We calculate the formation energy, elastic constant C33, Debye temperature and shear modulus of 14 crystals that contain oxygen with r2SCAN+D3(BJ), using the unnamed plane-wave code, and collect the values in the table below.

```
crystal            formation energy (eV/atom)  C33 (GPa)  elastic Debye temperature (K)  shear modulus (GPa)
AlInCu2O4 (P-3m1)                       −1.70     479.32                         439.08                   52
ScGaAu2O4 (P-3m1)                       −1.87     439.81                         332.57                   50
ScInCu2O4 (P-3m1)                       −1.96     383.34                         399.00                   44
YBiS2O (P4/nmm)                         −2.01      92.99                         280.67                   32
MgSnO3 (R-3)                            −2.37     251.07                         579.83                   87
ScGaIn2O6 (R3)                          −2.40     262.51                         518.91                   78
Sr3LiSbO6 (R-3c)                        −2.68     191.63                         444.85                   55
NaNbO3 (R-3)                            −2.76     106.79                         462.53                   45
Sc3ZnGaCdO8 (R3m)                       −2.85     263.00                         517.72                   64
NaTaO3 (R-3)                            −2.89     106.33                         379.25                   47
Sr3LiNbO6 (R-3c)                        −3.06     188.28                         452.57                   54
La2ReO5 (P4/n)                          −3.09     163.75                         375.95                   59
Mg2TiSiO6 (R3)                          −3.12     317.82                         839.43                  112
Mg2HfSiO6 (R3)                          −3.19     247.51                         645.90                  104
```

The shear modulus ranges from 32 GPa for YBiS2O to 112 GPa for Mg2TiSiO6. The table shows a general tendency for the Debye temperature to increase along with the shear modulus, although not in every case. Compared with NaNbO3, La2ReO5 has a higher shear modulus, 59 GPa against 45 GPa, but a Debye temperature that is lower, 375.95 K against 462.53 K. For the crystals that contain magnesium, 3 in number, the mean shear modulus is 101 GPa, while the remaining crystals average 53 GPa.